# Values of volume per atom and band gap calculated for crystals of space group P4mm

Below are the volume per atom and band gap of 10 crystals of space group P4mm, obtained from HSE06 calculations in VASP 6.6.1.

```
crystal      volume per atom (Å³)  band gap (eV)
TiSnO3                      13.39            2.2
Sr2Cu2SeOF2                 16.16            1.7
BaTiO3                      12.87            3.3
RbNbO3                      16.53            3.1
LiNbO3                      12.45            3.5
BaTiS3                      22.33            0.4
KNbO3                       12.92            3.0
PbTiO3                      13.50            3.2
Sr2Cu2SeSF2                 17.77            2.6
BaTiSe3                     25.80            0.0
```

BaTiSe3 has the largest volume per atom in the table, at 25.80 Å³, and LiNbO3 the smallest, at 12.45 Å³. Crystals with a larger band gap tend to have a smaller volume per atom. RbNbO3 is an exception: its band gap is larger than that of TiSnO3 (3.1 eV against 2.2 eV), yet its volume per atom is larger (16.53 Å³ against 13.39 Å³). A mean volume per atom of 13.97 Å³ is found for the 7 crystals that contain oxygen, compared with 21.97 Å³ for all others. Moving down the group gives a steady rise in volume per atom: BaTiO3 12.87 Å³, BaTiS3 22.33 Å³, BaTiSe3 25.80 Å³.